Calculations with PBEsol, carried out in Quantum ESPRESSO 7.5, gave the mean nearest-neighbour distance, band gap, ionisation energy and electron affinity of 8 films with (10-10) faces that contain arsenic shown in the table.

```
crystal,crystal structure,film,mean nearest-neighbour distance (Å),band gap (eV),ionisation energy (eV),electron affinity (eV)
Al4SbAs3(10-10),–,"14 Å, Sb at the surface",2.47,0.6,4.485,3.8
KSnAs(10-10),P6_3mc,3.6 Å,2.78,0.6,4.321,3.7
AlAs(10-10),–,"14 Å, As at the surface",2.43,1.4,5.353,4.0
Ga3As2P(10-10),P6_3mc,3.4 Å,2.35,1.8,5.309,3.5
Al4As3N(10-10),–,"14 Å, N at the surface",2.25,0.9,4.819,3.9
Al4As3P(10-10),–,"14 Å, P at the surface",2.40,1.5,5.493,4.0
InAs(10-10),wurtzite,14.9 Å,2.61,0.4,4.851,4.5
Al6SbAs3P2(10-10),P31m,6.0 Å,2.39,0.8,5.378,4.5
```

- With 2.78 Å, KSnAs(10-10) showed the largest mean nearest-neighbour distance of all entries. At the other end, the mean nearest-neighbour distance of Al4As3N(10-10) was 2.25 Å.
- A tendency was seen for the mean nearest-neighbour distance to be smaller in crystals with a larger band gap.
- For AlAs(10-10) and Al6SbAs3P2(10-10), the relation was reversed: AlAs(10-10) had the larger band gap (1.4 eV, compared with 0.8 eV), yet its mean nearest-neighbour distance (2.43 Å) was larger than that of Al6SbAs3P2(10-10) (2.39 Å).